## Calculated densities of states near the Fermi level of crystals that contain lithium

Calculations with LAK in VASP 6.6.1 provide the densities of states near the Fermi level of 8 crystals that contain lithium, which are set out in the table below. Structural relaxation had been performed earlier with PBE, and the resulting crystal structures were used as they were. Unlike the other columns, the mean atomic mass is not calculated but simply follows from the formula of each crystal.

| crystal | structure | DOS within 0.2 eV of the Fermi level (states/eV per atom) | mean atomic mass (u) |
|---|---|---|---|
| NaLiMn2Te4 | Pm | 0.3 | 81 |
| LiAgSn2 | P-3m1 | 0.4 | 88 |
| LiFeAs | P4/nmm | 0.5 | 46 |
| LiCoAs | P4/nmm | 0.6 | 47 |
| Li3In | Fm-3m | 0.4 | 34 |
| Li4Tl2SeC | R-3m | 0.2 | 66 |
| Li5Bi | R32 | 0.4 | 41 |
| LiCu2P2 | I4/mmm | 0.2 | 39 |

The mean atomic mass offers little guidance as to the density of states near the Fermi level here, since the two show no clear connection across the table.